Point defects in crystals that contain palladium, with calculated change in volume per atom and distance to the site's neighbours

Calculations with EAM in LAMMPS gave the change in volume per atom and distance to the site's neighbours of 7 point defects in crystals that contain palladium, which are collected in the table.

```
crystal    crystal structure                                                              defect  change in volume (%)  mean distance to neighbours (Å)
AuPd                    R-3m  Pt-doped, +1% biaxial strain in the (0001) plane, cell of 32 atoms                −0.059                            2.813
Pd                       fcc                                                            6.25% Ag                 0.766                            2.771
PdPt4                   C2/m                   3.57% Ni, +0.5% biaxial strain in the (001) plane                −0.648                            2.721
PdPt2                 I4/mmm                                          Ni-doped, cell of 27 atoms                −1.066                            2.720
Fe3Co5Pd2               P3m1                                                            11.1% Al                 1.386                            2.636
Ni2Pd                   Immm                                                              25% Pt                 3.582                            2.632
Co2Pd                 I4/mmm                                                            11.1% Ni                −1.110                            2.611
```

Among these crystals the change in volume per atom is largest for Ni2Pd with 25% Pt (3.582 %) and smallest for Co2Pd with 11.1% Ni (−1.110 %). A plot of the distance to the site's neighbours against the change in volume per atom for these crystals would show no clear trend.